For 14 crystals of space group P-3m1, we calculated the density of states near the Fermi level and volume per atom with PBE, running VASP 6.6.1. Here is what came out. Unlike the other columns, the mean atomic mass comes straight from the formula rather than from the calculations.

| crystal | mean atomic mass (u) | DOS within 0.2 eV of the Fermi level (states/eV per atom) | volume per atom (Å³) |
|---|---|---|---|
| CoNi2Si6 | 38.31 | 0.204 | 13.11 |
| TiNbAlC | 44.94 | 0.313 | 14.35 |
| TaAlN2 | 58.99 | 0.219 | 9.80 |
| Pd2Si3 | 59.42 | 0.479 | 16.04 |
| Nb2WC3 | 67.61 | 0.413 | 10.99 |
| NiPt2Si6 | 68.60 | 0.303 | 15.46 |
| Mn2Pd | 72.10 | 0.900 | 14.77 |
| Nb2BiAsS4 | 74.74 | 0.292 | 20.79 |
| HfTaN2 | 96.86 | 0.429 | 11.49 |
| TiWSe2 | 97.41 | 0.742 | 16.91 |
| In2CuAu | 122.54 | 0.458 | 21.32 |
| Cs2TiWI6 | 125.89 | 0.464 | 39.55 |
| NiAuBi2 | 168.41 | 0.479 | 23.14 |
| Ta2W | 181.91 | 0.998 | 17.45 |

The density of states near the Fermi level is highest for Ta2W and lowest for CoNi2Si6, with values of 0.998 states/eV per atom and 0.204 states/eV per atom. Where the density of states near the Fermi level is higher, the mean atomic mass is usually higher too. Compare Pd2Si3 with Nb2BiAsS4. The density of states near the Fermi level is higher for Pd2Si3 (0.479 states/eV per atom against 0.292 states/eV per atom), but the mean atomic mass of Pd2Si3 is lower (59.42 u against 74.74 u).